The table below gives the calculated maximum atomic spin moment, change in volume per atom and distance to the site's neighbours of 15 point defects in crystals that contain sulfur, obtained with rev-vdW-DF2 in VASP 6.6.1.

| crystal | crystal structure | defect | max. spin moment of an atom (μB) | change in volume (%) | mean distance to neighbours (Å) |
|---|---|---|---|---|---|
| MnPS3 | C2/m | Mg-doped, cell of 30 atoms | 4.181 | 0.7 | 2.606 |
| Ga2In2Se3S | P3m1 | Mn-doped, cell of 32 atoms | 3.798 | -1.4 | 2.426 |
| CrGaS2Br2 | Pmm2 | 25% Hg | 2.752 | 3.2 | 2.738 |
| W2Se3S | P3m1 | 12.5% Fe | 1.827 | -0.4 | 2.463 |
| TaCrS4 | P-6m2 | Sn-doped, cell of 24 atoms | 1.458 | 6.4 | 2.555 |
| Pt3SeS5 | P3m1 | 16.7% Fe | 1.418 | -1.5 | 2.333 |
| WMoSe2S2 | P-6m2 | 11.1% Fe | 1.297 | -0.3 | 2.321 |
| VPtS4 | P-3m1 | Sb-doped, cell of 24 atoms | 1.245 | 2.1 | 2.519 |
| HfVS4 | P-3m1 | Nb-doped, cell of 24 atoms | 1.227 | 1.9 | 2.476 |
| VS2 | P6_3/mmc | Sc-doped, cell of 24 atoms | 0.713 | 2.8 | 2.490 |
| VWS4 | P-6m2 | Ta-doped, cell of 24 atoms | 0.683 | 1.8 | 2.431 |
| VMo3SeS7 | P3m1 | 16.7% Cr | 0.659 | -1.3 | 2.324 |
| Hf2Se3S | P3m1 | Nb-doped, cell of 24 atoms | 0.533 | -1.8 | 2.579 |
| AlPS4 | I222 | 4.17% I | 0.208 | 3.8 | 2.791 |
| Bi2S3 | R-3m | 4.76% Sb | 0.117 | 0.9 | 3.014 |

Of these crystals, Mg-doped MnPS3 has the largest maximum atomic spin moment, at 4.181 μB, whilst Bi2S3 with 4.76% Sb has the smallest maximum atomic spin moment, at 0.117 μB. In this table there is no clear relation between maximum atomic spin moment and distance to the site's neighbours.